This page collects the gap between filled and empty levels and maximum atomic spin moment of 8 titanium-doped crystals, as calculated with r2SCAN in the unnamed plane-wave code.

| crystal | crystal structure | defect | gap between filled and empty levels (eV) | max. spin moment of an atom (μB) |
|---|---|---|---|---|
| CdSiP2 | I-42d | Ti-doped, cell of 40 atoms | 0.65 | 1.33 |
| CaWO4 | I4_1/a | Ti-doped, cell of 24 atoms | 0.46 | 0.69 |
| CdGeP2 | I-42d | Ti-doped, cell of 32 atoms | 0.66 | 1.26 |
| ZnTe | zinc blende | Ti-doped, cell of 32 atoms | 0.99 | 1.63 |
| BaMoO4 | I4_1/a | Ti-doped, cell of 24 atoms | 0.70 | 0.69 |
| LuVO4 | I4_1/a | Ti-doped, cell of 24 atoms | 0.00 | 0.16 |
| Mg3Nb6O11 | P-3m1 | Ti-doped, cell of 40 atoms | 0.00 | 0.23 |
| In2Si2O7 | C2/m | Ti-doped, cell of 44 atoms | 0.44 | 0.76 |

Broadly speaking, crystals whose gap between filled and empty levels is larger mostly have a larger maximum atomic spin moment too. Comparing Ti-doped BaMoO4 and Ti-doped CdSiP2 shows an exception. The gap between filled and empty levels is larger for Ti-doped BaMoO4 (0.70 eV) than for Ti-doped CdSiP2 (0.65 eV). The maximum atomic spin moment, however, is smaller for Ti-doped BaMoO4 (0.69 μB) than for Ti-doped CdSiP2 (1.33 μB). Averaged over the 5 entries that contain oxygen, the gap between filled and empty levels comes to 0.32 eV, against 0.77 eV for the remaining crystals.